### Crystals that contain molybdenum compared by longitudinal speed of sound and minimum optical phonon frequency

The following table gives calculated values of longitudinal speed of sound and minimum optical phonon frequency for 16 crystals that contain molybdenum. All values were obtained with SevenNet-0 in SevenNet 0.13.0.

\begin{tabular}{lrr}
\hline
crystal & longitudinal speed of sound (km/s) & min. optical phonon at Γ (cm⁻¹) \\
\hline
Ta2WMo (Immm) & 4.38 & 73.4 \\
TaWMoAs3 (P3m1) & 4.52 & 69.5 \\
Nb4WMo5 (P4/mmm) & 5.13 & 37.1 \\
NbCo10Mo (R-3) & 5.37 & 77.8 \\
Ti2MoGe2 (P4/mbm) & 5.46 & 65.6 \\
NbMo3 (P4/mmm) & 5.50 & 89.1 \\
FeCo2MoP2 (P-62m) & 5.51 & 37.7 \\
NbAlMoC (P-6m2) & 5.86 & 48.4 \\
W2MoN3 (Imm2) & 6.00 & 64.3 \\
TiMo2N (P6\_3/mmc) & 6.06 & 29.1 \\
Al2WMo5 (P-4m2) & 6.19 & 112.7 \\
Mo5B6 (Cmmm) & 6.38 & 46.0 \\
TaV2MoO8 (Cmmm) & 6.39 & -434.3 \\
WMoN2 (Cc) & 6.71 & 54.8 \\
BeMoO4 (I-4) & 6.73 & 18.6 \\
TiMo2CN2 (P-6m2) & 7.68 & 110.8 \\
\hline
\end{tabular}

Within this set of crystals, the minimum optical phonon frequency does not appear to depend on the longitudinal speed of sound in any systematic way. Of the crystals in the table, 3 contain tantalum. Their mean minimum optical phonon frequency is -97.1 cm⁻¹, while that of the remaining crystals is 60.9 cm⁻¹. At the extremes of the table are Al2WMo5, whose minimum optical phonon frequency of 112.7 cm⁻¹ is the highest minimum optical phonon frequency listed, and TaV2MoO8, whose minimum optical phonon frequency of -434.3 cm⁻¹ is the lowest minimum optical phonon frequency. Mo5B6 and TaV2MoO8 have nearly the same longitudinal speed of sound, 6.38 km/s and 6.39 km/s, yet clearly different values of minimum optical phonon frequency, 46.0 cm⁻¹ and -434.3 cm⁻¹. Negative values in the table of phonon frequencies should be read as imaginary frequencies. Their presence shows that the structure, as given, is not stable.